Table: band gap, density of states near the Fermi level and volume per atom for crystals of three elements

The table lists band gap, density of states near the Fermi level and volume per atom for 15 crystals of three elements, calculated with TPSS in VASP.

| crystal | band gap (eV) | DOS within 0.2 eV of the Fermi level (states/eV per atom) | volume per atom (Å³) |
|---|---|---|---|
| CsHgSe (Cmcm) | 0.00 | 1.158 | 39.20 |
| Ge3SnPb2 (I-4m2) | 0.00 | 0.143 | 31.93 |
| CaZn2Sb2 (P-3m1) | 0.00 | 0.035 | 25.27 |
| Cd2TeS (P4/mmm) | 0.00 | 0.178 | 24.62 |
| In4Au3Sn2 (P3m1) | 0.00 | 0.356 | 24.51 |
| SrAl2Si2 (P-3m1) | 0.00 | 0.131 | 22.59 |
| InIrAs (half-Heusler) | 0.00 | 0.502 | 19.97 |
| ZrHf3N2 (Amm2) | 0.00 | 0.428 | 15.54 |
| Si2GeC (Pmn2_1) | 0.00 | 0.122 | 14.95 |
| VWGe2 (Pmm2) | 0.00 | 0.738 | 14.88 |
| PdPtP (P-62m) | 0.00 | 0.604 | 14.72 |
| NbPbO3 (cubic perovskite) | 0.00 | 0.401 | 13.47 |
| HfCo2Si2 (I4/mmm) | 0.00 | 0.466 | 13.05 |
| NbSiC2 (P6_3mc) | 0.00 | 0.449 | 12.43 |
| GeSiC2 (Pmm2) | 0.00 | 0.256 | 11.79 |

The volume per atom and the density of states near the Fermi level show no clear relation here.